The table below lists the substitution energy, distance to the site's neighbours and change in volume per atom of 10 point defects in crystals that contain sulfur, which I calculated with LDA in VASP.

\begin{tabular}{lrrrrr}
\hline
crystal & crystal structure & defect & substitution energy (eV) & mean distance to neighbours (Å) & change in volume (\%) \\
\hline
Al2CS & R3m & N-doped, −2\% biaxial strain in the (0001) plane, cell of 28 atoms & -2.533 & 1.961 & -0.56 \\
WMoS4 & P-6m2 & V-doped, cell of 24 atoms & 0.041 & 2.324 & -1.37 \\
Al2CdS4 & I-4 & Ga-doped, cell of 35 atoms & 1.026 & 2.267 & 0.02 \\
K2PtS2 & Immm & Ga-doped, cell of 35 atoms & 1.060 & 2.344 & 0.76 \\
ZnCd3S4 & P-43m & Cu-doped, cell of 32 atoms & 1.330 & 2.261 & -2.41 \\
Mg3SeS2 & P-3m1 & P-doped, cell of 24 atoms & 2.290 & 2.624 & -0.71 \\
MgSnSeS & R3m & Ag-doped, cell of 28 atoms & 2.361 & 2.748 & -0.97 \\
ZrHfS4 & P-3m1 & Al-doped, cell of 24 atoms & 3.021 & 2.426 & -2.46 \\
HfSeS & P3m1 & Bi-doped, +1.5\% biaxial strain in the (0001) plane, cell of 27 atoms & 3.220 & 2.935 & 0.90 \\
Mg4Se3S & R3m & Sb-doped, cell of 32 atoms & 3.388 & 2.720 & 1.71 \\
\hline
\end{tabular}

Where the distance to the site's neighbours is larger, the substitution energy is mostly higher as well. Not every pair fits. For V-doped WMoS4 and Cu-doped ZnCd3S4 the distance to the site's neighbours is 2.324 Å and 2.261 Å, the substitution energy 0.041 eV and 1.330 eV, so V-doped WMoS4 has the lower substitution energy in spite of its larger distance to the site's neighbours. The substitution energy ranges from -2.533 eV for N-doped Al2CS up to 3.388 eV for Sb-doped Mg4Se3S. The 4 crystals that contain selenium have a mean substitution energy of 2.815 eV, the others one of 0.657 eV. All defects here carry no charge. Their energies assume that atoms are exchanged with the pure elements.